# Table of surface energy and mean nearest-neighbour distance: films with (110) faces that contain tantalum

For 15 films with (110) faces that contain tantalum, the surface energy and mean nearest-neighbour distance were calculated with EAM using LAMMPS, and the table gives the results.

```
crystal        crystal structure    film  surface energy (J/m²)  mean nearest-neighbour distance (Å)
TaNi2(110)                I4/mmm  11.2 Å                    2.0                                2.469
TaCo2Ag(110)             Heusler   6.4 Å                    1.5                                2.556
Ta3Co2Mo(110)               Fmm2   4.2 Å                    2.1                                2.602
TaMo2(110)                  Fmmm   5.3 Å                    2.5                                2.654
TaMo4(110)                  I4/m   5.0 Å                    2.5                                2.703
TaMo(110)              CsCl type   4.5 Å                    2.1                                2.715
TaW2Mo2(110)              I4/mmm   9.0 Å                    2.3                                2.716
Ta3WMo2(110)              P4/mmm   4.5 Å                    2.1                                2.720
TaWMo2(110)              Heusler   9.1 Å                    2.3                                2.724
TaW3(110)                  Fm-3m   6.7 Å                    2.4                                2.740
Ta5W4Mo(110)              P4/mmm   9.1 Å                    2.2                                2.760
Ta2W(110)                 P4/mmm   9.2 Å                    2.1                                2.765
TiTa3(110)                 Fm-3m   9.3 Å                    1.8                                2.801
TiTa(110)              CsCl type   9.3 Å                    1.7                                2.816
Ta(110)                      bcc  18.5 Å                    1.8                                2.851
```

The largest mean nearest-neighbour distance in the table belongs to Ta(110), at 2.851 Å, and the smallest to TaNi2(110), at 2.469 Å. The mean nearest-neighbour distance does not follow the surface energy in any clear way here.